Mean nearest-neighbour distances of crystals of space group I-42d

Calculations with PET-MAD-S 1.6+D3(BJ) in UPET 0.3.1 give the mean nearest-neighbour distances shown here. The set holds 6 crystals of space group I-42d. Mean atomic mass needs no calculation. The formula alone gives it.

```
crystal  mean nearest-neighbour distance (Å)  mean atomic mass (u)
ScCuS2                                 2.338                  43.2
GaCuSe2                                2.402                  72.8
GeSe2                                  2.369                  76.9
In2AsP                                 2.568                  83.9
CdSnAs2                                2.622                  95.2
AgInTe2                                2.784                 119.5
```

Crystals with a larger mean nearest-neighbour distance mostly have a higher mean atomic mass as well. The trend is not strict. Take GaCuSe2 and GeSe2. GaCuSe2 has the larger mean nearest-neighbour distance, 2.402 Å against 2.369 Å. But its mean atomic mass is lower, 72.8 u against 76.9 u.